# Exercise: mean nearest-neighbour distance and ionisation energy for a set of films that contain germanium

Using Quantum ESPRESSO with PBEsol, the mean nearest-neighbour distance and ionisation energy were calculated for each of 17 films that contain germanium, and the table records the results.

```json
[
  {"crystal": "Na2ZnGeO4(010)", "crystal structure": "C222_1", "film": "7.7 Å", "mean nearest-neighbour distance (Å)": 1.89, "ionisation energy (eV)": 4.9},
  {"crystal": "Si2GeN4(010)", "crystal structure": "P2_1/m", "film": "5.9 Å", "mean nearest-neighbour distance (Å)": 1.69, "ionisation energy (eV)": 6.2},
  {"crystal": "Li2GeO3(100)", "crystal structure": "Cmc2_1", "film": "9.6 Å", "mean nearest-neighbour distance (Å)": 1.80, "ionisation energy (eV)": 6.2},
  {"crystal": "GeTe(100)", "crystal structure": "–", "film": "12 Å, Ge at the surface", "mean nearest-neighbour distance (Å)": 2.75, "ionisation energy (eV)": 4.2},
  {"crystal": "ZrGeO4(100)", "crystal structure": "Cmmm", "film": "13.1 Å", "mean nearest-neighbour distance (Å)": 1.91, "ionisation energy (eV)": 7.8},
  {"crystal": "Si4GeC(110)", "crystal structure": "P-1", "film": "13.8 Å", "mean nearest-neighbour distance (Å)": 2.01, "ionisation energy (eV)": 4.9},
  {"crystal": "Ag2GeS3(010)", "crystal structure": "Cmc2_1", "film": "3.5 Å", "mean nearest-neighbour distance (Å)": 2.24, "ionisation energy (eV)": 5.3},
  {"crystal": "TiGeO4(010)", "crystal structure": "Cmmm", "film": "6.4 Å", "mean nearest-neighbour distance (Å)": 1.84, "ionisation energy (eV)": 7.9},
  {"crystal": "GeSnO4(100)", "crystal structure": "Cmmm", "film": "9.7 Å", "mean nearest-neighbour distance (Å)": 1.91, "ionisation energy (eV)": 7.8},
  {"crystal": "SiGeO4(100)", "crystal structure": "Pmn2_1", "film": "5.6 Å", "mean nearest-neighbour distance (Å)": 1.72, "ionisation energy (eV)": 8.1},
  {"crystal": "GePb2C(11-20)", "crystal structure": "R3m", "film": "4.0 Å", "mean nearest-neighbour distance (Å)": 2.33, "ionisation energy (eV)": 4.5},
  {"crystal": "Si5GeC2(11-20)", "crystal structure": "R3m", "film": "6.5 Å", "mean nearest-neighbour distance (Å)": 2.06, "ionisation energy (eV)": 4.6},
  {"crystal": "Mg2Ge3O8(100)", "crystal structure": "C2/m", "film": "14.6 Å", "mean nearest-neighbour distance (Å)": 1.89, "ionisation energy (eV)": 5.5},
  {"crystal": "ZnGeN2(11-20)", "crystal structure": "R3m", "film": "4.8 Å", "mean nearest-neighbour distance (Å)": 1.82, "ionisation energy (eV)": 5.7},
  {"crystal": "Ge3N4(0001)", "crystal structure": "P6_3/m", "film": "4.6 Å", "mean nearest-neighbour distance (Å)": 1.79, "ionisation energy (eV)": 6.1},
  {"crystal": "Ge2N2O(010)", "crystal structure": "Cmc2_1", "film": "8.7 Å", "mean nearest-neighbour distance (Å)": 1.77, "ionisation energy (eV)": 6.6},
  {"crystal": "GeO2(0001)", "crystal structure": "P3_221", "film": "9.5 Å", "mean nearest-neighbour distance (Å)": 1.74, "ionisation energy (eV)": 8.2}
]
```

As a rule, though not without exceptions, the crystals with the higher ionisation energy were those with the smaller mean nearest-neighbour distance. For ZrGeO4(100) compared with ZnGeN2(11-20), the tendency was reversed. The ionisation energy was 7.8 eV against 5.7 eV, while the mean nearest-neighbour distance was 1.91 Å against 1.82 Å, so ZrGeO4(100) had the higher ionisation energy and still the larger mean nearest-neighbour distance.